# Crystals of two elements: density of states near the Fermi level, maximum atomic spin moment and maximum atomic orbital moment

Calculated values of density of states near the Fermi level, maximum atomic spin moment and maximum atomic orbital moment follow for 8 crystals of two elements. Method: r2SCAN+SOC. Program: VASP. The crystal structures were relaxed beforehand with PBEsol. Mean atomic mass comes from the chemical formula, not from the calculations.

| crystal | DOS within 0.2 eV of the Fermi level (states/eV per atom) | mean atomic mass (u) | max. spin moment of an atom (μB) | max. orbital moment of an atom (μB) |
|---|---|---|---|---|
| MnS (rock salt) | 0.34 | 43.50 | 4.30 | 0.00 |
| NiPt (P4/mmm) | 1.01 | 126.89 | 0.86 | 0.07 |
| CoNi (P4/mmm) | 0.73 | 58.81 | 1.93 | 0.07 |
| MnCo (CsCl type) | 0.73 | 56.94 | 3.03 | 0.02 |
| CoPd5 (C2/m) | 1.01 | 98.51 | 2.31 | 0.09 |
| GdZn (CsCl type) | 0.66 | 111.31 | 6.97 | 0.02 |
| CoNi5 (C2/m) | 0.98 | 58.73 | 1.93 | 0.08 |
| CrS (NiAs type) | 0.49 | 42.03 | 3.01 | 0.01 |

Sorting by density of states near the Fermi level roughly sorts by maximum atomic orbital moment too. A higher density of states near the Fermi level mostly means a larger maximum atomic orbital moment. An exception: NiPt has a higher density of states near the Fermi level than CoNi5 (1.01 states/eV per atom, 0.98 states/eV per atom), but a smaller maximum atomic orbital moment (0.07 μB, 0.08 μB). The 3 crystals that contain nickel have a mean density of states near the Fermi level of 0.91 states/eV per atom. The others average 0.65 states/eV per atom.